## Films with (110) faces that contain oxygen: mean nearest-neighbour distance, band gap and ionisation energy

Calculated mean nearest-neighbour distance, band gap and ionisation energy of 14 films with (110) faces that contain oxygen. Method PBEsol, program Quantum ESPRESSO.

```
crystal,crystal structure,film,mean nearest-neighbour distance (Å),band gap (eV),ionisation energy (eV)
Ba2YTaO6(110),Fm-3m,11.9 Å,2.15,2.5,5.27
NaAgO(110),half-Heusler,5.9 Å,2.14,0.4,3.79
ZrHfO4(110),I4_1/a,5.4 Å,2.06,2.9,5.29
MgO(110),rock salt,8.9 Å,2.03,2.1,4.70
LiInO2(110),I4_1/amd,7.7 Å,2.03,1.5,5.24
TaNO(110),P2_1/c,7.0 Å,1.97,1.7,5.43
Zn3SO2(110),Cmc2_1,5.1 Å,1.97,2.1,6.32
TaCrO4(110),I4_1md,4.7 Å,1.87,0.7,5.76
TiO2(110),P4_2/mnm,13.0 Å,1.86,2.1,7.44
NbCoO4(110),C2/m,7.2 Å,1.84,0.3,5.82
V2Zn2O7(110),C2/m,15.1 Å,1.77,2.1,7.41
HfSiO4(110),F-43m,8.7 Å,1.67,0.9,5.89
SiGeO4(110),C222_1,10.0 Å,1.66,3.8,8.06
ZnBeO2(110),I-42d,4.5 Å,1.64,2.8,6.34
```

Where mean nearest-neighbour distance is larger, ionisation energy is mostly lower. Against the trend, TiO2(110) has a larger mean nearest-neighbour distance than HfSiO4(110), 1.86 Å against 1.67 Å, while its ionisation energy of 7.44 eV is higher than the 5.89 eV of HfSiO4(110).